Crystals of space group Pmn2_1 that contain palladium, density, lattice parameter a and formation energy

Computed with SevenNet-l3i5 (SevenNet): density, lattice parameter a and formation energy for 8 crystals of space group Pmn2_1 that contain palladium. The mean atomic mass is not a computed result, it follows from the formula.

| crystal | density (g/cm³) | mean atomic mass (u) | a (Å) | formation energy (eV/atom) |
|---|---|---|---|---|
| PdPtGe2 | 11.0 | 111.69 | 3.6824 | -0.48 |
| PdPtSiGe | 10.4 | 100.55 | 3.5740 | -0.57 |
| Pd2SiGe | 8.2 | 78.39 | 3.5103 | -0.50 |
| NiPdGe2 | 8.5 | 77.59 | 3.6236 | -0.36 |
| NiPdSiGe | 7.7 | 66.46 | 3.4514 | -0.42 |
| Co6NiPd | 9.3 | 64.84 | 2.5659 | 0.03 |
| NiPdB | 8.5 | 58.64 | 3.0840 | -0.18 |
| NiPdSi2 | 6.7 | 55.32 | 3.3932 | -0.49 |

- PdPtGe2 has the largest lattice parameter a (3.6824 Å), Co6NiPd the smallest (2.5659 Å).
- A larger lattice parameter a usually goes with a higher mean atomic mass.
- One exception is NiPdSi2. Its lattice parameter a is larger than that of Co6NiPd (3.3932 Å vs 2.5659 Å), but its mean atomic mass is lower (55.32 u vs 64.84 u).
- For the 5 entries that contain germanium, the lattice parameter a averages 3.5683 Å. The remaining ones average 3.0144 Å.